**Volume per atom and density across crystals that contain nitrogen**

The table below lists the volume per atom and density of 10 crystals that contain nitrogen, calculated with PET-OMat-S+D3(BJ) in UPET 0.3.1. Only the mean atomic mass stands apart from the calculated values, because it is determined by the formula.

```json
[
  {"crystal": "AlIn5N6 (P-6m2)", "mean atomic mass (u)": 57, "volume per atom (Å³)": 18.88, "density (g/cm³)": 5.020},
  {"crystal": "Zr3N4 (Fd-3m)", "mean atomic mass (u)": 47, "volume per atom (Å³)": 13.46, "density (g/cm³)": 5.812},
  {"crystal": "Ga3InN4 (Amm2)", "mean atomic mass (u)": 48, "volume per atom (Å³)": 12.54, "density (g/cm³)": 6.289},
  {"crystal": "Al2InN3 (P3m1)", "mean atomic mass (u)": 35, "volume per atom (Å³)": 12.08, "density (g/cm³)": 4.828},
  {"crystal": "Zr3Si3N8 (C2)", "mean atomic mass (u)": 34, "volume per atom (Å³)": 11.80, "density (g/cm³)": 4.724},
  {"crystal": "Al3InN4 (Cm)", "mean atomic mass (u)": 31, "volume per atom (Å³)": 11.59, "density (g/cm³)": 4.508},
  {"crystal": "Ge3N4 (I-43d)", "mean atomic mass (u)": 39, "volume per atom (Å³)": 11.43, "density (g/cm³)": 5.687},
  {"crystal": "AlGa2N3 (I-4m2)", "mean atomic mass (u)": 35, "volume per atom (Å³)": 11.14, "density (g/cm³)": 5.181},
  {"crystal": "Al2GaN3 (C222)", "mean atomic mass (u)": 28, "volume per atom (Å³)": 10.78, "density (g/cm³)": 4.253},
  {"crystal": "Si3N4 (Fd-3m)", "mean atomic mass (u)": 20, "volume per atom (Å³)": 8.27, "density (g/cm³)": 4.026}
]
```

In most cases, a crystal with a higher mean atomic mass also has a larger volume per atom, though this should be read as a tendency rather than a strict rule. Ge3N4 is one case that doesn't fit. Its mean atomic mass of 39 u is higher than the 34 u of Zr3Si3N8. Its volume per atom of 11.43 Å³ is smaller than the 11.80 Å³ of Zr3Si3N8. The volume per atom ranges from 8.27 Å³ for Si3N4 up to 18.88 Å³ for AlIn5N6. For the 4 crystals that contain indium, the mean volume per atom is 13.77 Å³, and for all the others it is 11.15 Å³.